## Crystals of the Cu3Au type: formation energy, volume per atom and Fermi velocity

Here is a table of 12 crystals of the Cu3Au type with their formation energy, volume per atom and Fermi velocity, all calculated with rev-vdW-DF2 in CP2K 2026.2.

```
crystal	formation energy (eV/atom)	volume per atom (Å³)	mean Fermi velocity (×10⁵ m/s)
TaRh3	-0.630	14.582	5.245
Al3Rh	-0.422	14.499	6.281
TaPd3	-0.338	15.402	2.050
ZnPt3	-0.310	15.005	4.365
AlIr3	-0.288	14.221	3.313
Sc3Zn	-0.121	20.780	1.753
Ag3Au	-0.049	17.421	10.788
ZnAg3	-0.031	16.789	12.536
Mg3Zn	-0.004	20.653	11.346
Ag3Pt	0.023	16.966	8.866
GaIr3	0.023	14.428	2.915
Ti3Nb	0.082	17.335	3.477
```

Comparing the volume per atom with the Fermi velocity across the table, no obvious trend shows up. ZnAg3 has the highest Fermi velocity, at 12.536 ×10⁵ m/s, while Sc3Zn has the lowest, at 1.753 ×10⁵ m/s. The 3 crystals that contain silver have a mean Fermi velocity of 10.730 ×10⁵ m/s, while the rest average 4.527 ×10⁵ m/s.